## Table of band gaps for crystals that contain aluminium

12 crystals that contain aluminium were calculated with PBEsol in CP2K 2026.2. The table gives their band gaps. Geometry relaxation was done separately, with PBE. The column of mean atomic mass was taken from the formulas, not computed.

| crystal | structure | band gap (eV) | mean atomic mass (u) |
|---|---|---|---|
| AlPt | P4/mmm | 0.000 | 111 |
| AlIn3Sb2P2 | Cm | 0.000 | 85 |
| HfNbAlC | P-3m1 | 0.000 | 78 |
| AlRu | CsCl type | 0.000 | 64 |
| Al3InSb2P2 | Cm | 0.717 | 63 |
| BaAl4Si3 | P4/mmm | 0.000 | 41 |
| LaYAl2O6 | P4/mmm | 2.938 | 38 |
| LaSc2AlO6 | R32 | 3.398 | 35 |
| ScAl4Ga3N8 | R-3m | 1.681 | 30 |
| AlP | zinc blende | 1.551 | 29 |
| Sc5Al2N7 | R-3m | 0.218 | 27 |
| MgZrAl2O6 | R32 | 3.757 | 27 |

3 entries contain oxygen. Their band gap averages 3.364 eV, compared with 0.463 eV for the others. The band gap and the mean atomic mass tend to move in opposite directions across the table.

The trend breaks for LaYAl2O6 and Sc5Al2N7. Although the band gap of LaYAl2O6 is larger, at 2.938 eV against 0.218 eV, its mean atomic mass of 38 u is higher than the 27 u of Sc5Al2N7. LaSc2AlO6 and AlP also go against the tendency. The band gap of LaSc2AlO6 is larger, 3.398 eV compared with 1.551 eV, while the mean atomic mass of LaSc2AlO6 is higher, 35 u compared with 29 u for AlP. Calculations of this kind do not show whether all of these crystals can be made. Some of them exist only on paper.